For this exercise we took 6 crystals of space group P6_3/mmc that contain arsenic and calculated their lattice parameter a and density with PBEsol, using the unnamed plane-wave code. The results are in the table. The mean atomic mass in the table was not a result of the calculations. It followed directly from the chemical formula.

| crystal | a (Å) | mean atomic mass (u) | density (g/cm³) |
|---|---|---|---|
| CaAgAs | 4.4205 | 74.29 | 5.703 |
| BaAgAs | 4.5647 | 106.71 | 6.636 |
| SrAgAs | 4.4871 | 90.14 | 6.219 |
| Ni3As | 5.0305 | 62.75 | 9.390 |
| SrCuAs | 4.2057 | 75.36 | 5.782 |
| EuIn2As2 | 4.2105 | 106.29 | 6.567 |

The largest lattice parameter a in the table belonged to Ni3As, with 5.0305 Å, and the smallest to SrCuAs, with 4.2057 Å. When we sorted the crystals by density, the lattice parameter a mostly rose along with it: where the density was higher, the lattice parameter a was usually larger too. The trend did not hold for every pair. SrCuAs had the higher density (5.782 g/cm³ against 5.703 g/cm³), yet its lattice parameter a (4.2057 Å) was smaller than that of CaAgAs (4.4205 Å). The lattice parameter a increased steadily along the series CaAgAs 4.4205 Å, SrAgAs 4.4871 Å, BaAgAs 4.5647 Å, where one element went down its group of the periodic table.